### Computed maximum atomic spin moment and maximum gap near the Fermi level of point defects in crystals that contain nitrogen

The following table gives calculated maximum atomic spin moment and maximum gap near the Fermi level for 8 point defects in crystals that contain nitrogen. The calculations used r2SCAN as implemented in the unnamed code.

```
crystal	crystal structure	defect	max. spin moment of an atom (μB)	max. gap near the Fermi level (eV)
Ge3N4	P6_3/m	4.17% Ni	1.8	1.0
GaN	zinc blende	Ni-doped, cell of 32 atoms	1.8	1.2
Sc4AlInN6	C2/m	F interstitial, cell of 49 atoms	0.5	0.8
MgGeN2	Pna2_1	B-doped, cell of 32 atoms	0.3	2.9
Si3N4	Fd-3m	3.12% C	0.3	3.0
MgSiN2	Pna2_1	Sb-doped, cell of 32 atoms	0.2	1.0
Mg2PN3	Cmc2_1	6.25% Sb	0.2	0.9
Sc4In3N7	C2/m	8.33% Pb	0.1	1.1
```

Of all entries, the largest maximum gap near the Fermi level belongs to Si3N4 with 3.12% C (3.0 eV) and the smallest maximum gap near the Fermi level to the F interstitial in Sc4AlInN6 (0.8 eV). In these crystals, the maximum atomic spin moment and the maximum gap near the Fermi level do not appear to be related in any clear way.